Calculated density and mean nearest-neighbour distance for crystals that contain nitrogen

We used VASP with PBEsol to calculate the density and mean nearest-neighbour distance of 16 crystals that contain nitrogen. The table shows what came out. Unlike the other columns, the mean atomic mass is taken from the formula and not from the calculations.

```
crystal,density (g/cm³),mean atomic mass (u),mean nearest-neighbour distance (Å)
Ta2WCN2 (Amm2),15.358,98,2.21
Hf4CN3 (I4/mmm),13.809,96,2.25
ZrHfN2 (P3m1),10.685,74,2.26
CrMo5N6 (C2/m),8.962,51,2.11
NbMoN2 (Imm2),8.774,54,2.18
Nb3CrMoN5 (P3m1),8.254,50,2.15
HfV5N6 (P-6m2),8.105,43,2.06
SrTaNO2 (Pmc2_1),7.961,63,2.09
Nb2VN3 (P-62m),7.778,46,2.14
Si3Pb3N8 (Pm),6.996,58,1.85
ScGa2InN4 (P2/m),6.922,44,2.15
Y2Sc2Ga2InN7 (Imm2),6.204,44,2.20
Cu2BrN (P-4m2),5.803,55,2.06
YAl3N4 (R-3m),4.799,28,2.11
Al3B3SbP2N3 (P31m),3.817,28,1.79
AlBN2 (R3m),3.333,16,1.64
```

When we compare the density with the mean nearest-neighbour distance, we see that a higher density usually comes with a larger mean nearest-neighbour distance. One case that goes against this is CrMo5N6 compared with Y2Sc2Ga2InN7. With a density of 8.962 g/cm³ against 6.204 g/cm³, CrMo5N6 has the higher density, but its mean nearest-neighbour distance of 2.11 Å is smaller than the 2.20 Å of Y2Sc2Ga2InN7.